Each row of the table belongs to one of 6 crystals of 5 elements and shows its maximum atomic spin moment and band gap, as the unnamed code calculates them with r2SCAN+D3(BJ)-ATM.

```
crystal        structure  max. spin moment of an atom (μB)  band gap (eV)
CdCu3SiSnO8          R3m                              0.68            1.0
CuH12C4N20F2        P4nc                              0.71            1.6
CuH12C4Br2N20       P4nc                              0.69            1.2
CuH12C4I2N20        P4nc                              0.68            1.1
LaDyRu6B3C         P-6m2                              4.79            0.0
CuH12C4N20Cl2       P4nc                              0.69            1.4
```

The band gap does not follow the maximum atomic spin moment in any clear way here.